This file covers 12 crystals of three elements. Their transverse speed of sound, shear modulus and volume per atom are results of calculations with PET-OMat-S in UPET 0.3.1, not measured values.

\begin{tabular}{lrrr}
\hline
crystal & transverse speed of sound (km/s) & shear modulus (GPa) & volume per atom (Å³) \\
\hline
FeCo2Ni2 (I4/mmm) & 2.736 & 66 & 11.0 \\
Mn2FeCo (Heusler) & 3.410 & 96 & 11.2 \\
MnFe2Ni3 (C2/m) & 2.905 & 70 & 11.4 \\
Co4WMo (F-43m) & 3.223 & 124 & 12.0 \\
CoRhRu2 (P-6m2) & 3.332 & 128 & 13.1 \\
FeCo2Pt3 (C2/m) & 2.486 & 95 & 13.7 \\
NiPtW2 (Pmm2) & 2.358 & 98 & 14.6 \\
Li4Mg3Bi (Im-3m) & 2.348 & 17 & 20.4 \\
NbGaBi (Cc) & 2.115 & 42 & 22.1 \\
Na2BrCl (P4/mmm) & 2.203 & 13 & 25.4 \\
Ge5Sn2Pb3 (I-4m2) & 1.861 & 22 & 32.1 \\
Ca2I3Br (C2/m) & 1.493 & 8 & 40.7 \\
\hline
\end{tabular}

Crystals with a larger volume per atom tend to have a lower transverse speed of sound, although the relation is not strict. One case that departs from this is CoRhRu2, whose volume per atom of 13.1 Å³ exceeds the 11.0 Å³ of FeCo2Ni2, while its transverse speed of sound of 3.332 km/s is higher than the 2.736 km/s of FeCo2Ni2.